**Point defects in crystals that contain titanium: defect formation energy and maximum shift of a host atom**

The following table holds calculated values. It gives the defect formation energy and maximum shift of a host atom for 12 point defects in crystals that contain titanium. The calculations used PBE+D3(BJ) in VASP.

```
crystal	crystal structure	defect	defect formation energy (eV)	max. shift of a host atom (Å)
Ti2Sn2SeS7	P3m1	Ti-on-Sn antisite (site 1 of 2), cell of 36 atoms	-2.1	0.164
TiPtTe2Se2	Pm	Ti interstitial, cell of 25 atoms	-0.8	2.967
TiSeS	P-6m2	H interstitial, cell of 25 atoms	-0.2	0.154
HfTiTe4	P-3m1	H interstitial, cell of 25 atoms	0.5	0.259
TiMoS4	P-6m2	S vacancy (next to 3 Ti), cell of 23 atoms	1.8	0.579
HfTi4Se10	P-3m1	Se vacancy (site 2 of 5), cell of 44 atoms	2.4	0.329
TiCl3	P6_3/mcm	Cl interstitial, cell of 25 atoms	2.5	1.897
LiTi3S6	P-3m1	Li-on-Ti antisite (site 2 of 2), cell of 30 atoms	2.7	0.199
TiSnS4	P-3m1	S vacancy (next to 3 Ti), −1.2% biaxial strain in the (0001) plane, cell of 23 atoms	2.7	0.259
TiTaTe4	P-3m1	Te vacancy (next to 3 Ta), cell of 23 atoms	2.8	0.410
Ti2Se3S	P3m1	S vacancy, cell of 23 atoms	3.4	0.166
ZrTiBr3Cl3	P31m	Br vacancy, cell of 23 atoms	3.5	0.388
```

The defect formation energy does not follow the maximum shift of a host atom in any clear way here.

All defects here carry no charge. The energies refer to exchanging atoms with the pure elements.